## Mean nearest-neighbour distance, work function and surface energy in films with (110) faces, calculated values

The table lists the mean nearest-neighbour distance, work function and surface energy of 19 films with (110) faces, calculated with r2SCAN in the unnamed plane-wave code.

```
crystal        crystal structure    film  mean nearest-neighbour distance (Å)  work function (eV)  surface energy (J/m²)
Ag2O3(110)                  Fdd2   4.0 Å                                1.985                 6.3                    1.6
IrO2(110)                 rutile   9.6 Å                                1.950                 6.0                    1.8
RuO2(110)                   Pa-3   3.4 Å                                1.871                 5.3                    1.6
AuPd(110)                 P4/mmm   8.0 Å                                2.810                 5.3                    1.5
V(110)                       bcc   6.3 Å                                2.507                 4.9                    2.7
NiCuAgSn(110)              F-43m   6.7 Å                                2.614                 4.6                    1.0
TiAlCu2(110)             Heusler   6.3 Å                                2.559                 4.6                    2.0
TaAl5Rh4(110)             P4/mmm   4.2 Å                                2.527                 4.6                    2.1
Sn(110)                      fcc   3.4 Å                                3.162                 4.2                    0.4
GaIn(110)              CsCl type  15.0 Å                                3.002                 4.1                    0.3
Hf2CuPt(110)              P4/mmm   7.0 Å                                2.762                 4.0                    1.8
ZrHfC2(110)               P4/mmm   9.4 Å                                2.281                 4.0                    1.8
ThGa4Co(110)                Cmcm   8.0 Å                                2.519                 3.7                    1.4
YPtSb(110)          half-Heusler  13.9 Å                                2.783                 3.6                    1.2
HfC(110)               rock salt   9.9 Å                                2.209                 3.4                    3.8
Zr3Si(110)                P4_2/n   7.7 Å                                2.765                 3.4                    1.8
Hf2TiC3(110)              I4/mmm   4.5 Å                                2.151                 3.2                    1.9
YCu(110)               CsCl type   7.3 Å                                2.906                 3.2                    1.2
TiN(110)               rock salt   4.5 Å                                2.049                 3.1                    3.1
```

The largest work function is found for Ag2O3(110) and the smallest for TiN(110), with 6.3 eV and 3.1 eV. In this table, the mean nearest-neighbour distance and the work function show no clear relation. For the 3 crystals that contain oxygen, the mean work function comes to 5.9 eV. For the others it comes to 4.0 eV.